# Crystals of four elements compared by elastic constant C13, Poisson's ratio, entropy at 298 K and Grüneisen parameter

This table covers 12 crystals of four elements. For each, it gives the elastic constant C13, Poisson's ratio, entropy at 298 K and Grüneisen parameter, calculated with PET-OMAD-S in UPET 0.3.1.

| crystal | C13 (GPa) | Poisson's ratio | entropy at 298 K (J/(K·mol of atoms)) | Grüneisen parameter at 300 K |
|---|---|---|---|---|
| SrAlGeH (P3m1) | 23 | 0.2016 | 26.11 | 1.5 |
| AlBSbP (P3m1) | 31 | 0.2641 | 22.28 | 0.8 |
| MgCd2TeS2 (P3m1) | 34 | 0.3633 | 37.60 | 0.5 |
| Zn2CdTeS2 (P3m1) | 39 | 0.3313 | 36.36 | 0.6 |
| MgPb2SeS2 (P-3m1) | 44 | 0.2773 | 41.32 | 2.2 |
| AlGa2SbP2 (I-4m2) | 51 | 0.2762 | 29.31 | 0.4 |
| ZnCu2GeSe4 (I-42m) | 56 | 0.3256 | 37.07 | 0.8 |
| ScAlGaN3 (P3m1) | 92 | 0.2405 | 15.80 | 1.9 |
| Hf2NbC2N (I4mm) | 95 | 0.2309 | 20.42 | 1.9 |
| Zr2HfCN2 (I4/mmm) | 98 | 0.2424 | 19.62 | 1.6 |
| ZrTaCN (P4/mmm) | 110 | 0.2783 | 20.63 | 1.7 |
| HfNiRuSi2 (I-4m2) | 133 | 0.3034 | 27.13 | 2.0 |

- A trend links the two properties. When the entropy at 298 K is higher, the Poisson's ratio is usually higher as well.
- An exception is SrAlGeH. Its entropy at 298 K of 26.11 J/(K·mol of atoms) is higher than the 19.62 J/(K·mol of atoms) of Zr2HfCN2. Its Poisson's ratio of 0.2016 is lower than the 0.2424 of Zr2HfCN2.
- For the 3 crystals that contain sulfur, the entropy at 298 K averages 38.43 J/(K·mol of atoms). The remaining crystals average 24.26 J/(K·mol of atoms).
- The entropy at 298 K is highest for MgPb2SeS2, at 41.32 J/(K·mol of atoms), and lowest for ScAlGaN3, at 15.80 J/(K·mol of atoms).